# Formation energy, density and mean nearest-neighbour distance of crystals that contain barium

We calculated formation energy, density and mean nearest-neighbour distance for 9 crystals that contain barium with PBEsol, running VASP. The values follow.

| crystal | structure | formation energy (eV/atom) | density (g/cm³) | mean nearest-neighbour distance (Å) |
|---|---|---|---|---|
| Ba2PtH6 | Cmce | -0.595 | 6.31 | 2.09 |
| BaCuPbO4 | I4mm | -1.317 | 8.16 | 2.11 |
| Ba3Ta2PbO9 | P6_3/mmc | -2.796 | 7.51 | 2.16 |
| BaZr2PbO6 | Amm2 | -2.984 | 7.08 | 2.16 |
| BaCaZr2O6 | I-42m | -3.380 | 5.51 | 2.19 |
| BaSr2Sn3O9 | P-3m1 | -2.317 | 6.60 | 2.20 |
| Ba3CdF8 | Pm-3m | -3.443 | 5.34 | 2.48 |
| Ba3SbAs | Pm-3m | -0.779 | 4.41 | 3.31 |
| Ba5Bi3 | P6_3/mcm | -0.913 | 6.26 | 3.54 |

A larger mean nearest-neighbour distance tends to go with a lower density, with some exceptions. An exception is Ba3Ta2PbO9. Its mean nearest-neighbour distance, 2.16 Å, is larger than that of Ba2PtH6, 2.09 Å, but its density, 7.51 g/cm³, is higher than the 6.31 g/cm³ of Ba2PtH6. The density is highest for BaCuPbO4 and lowest for Ba3SbAs. Whether every crystal here can actually be made is not shown by calculations of this kind. Some exist only on paper.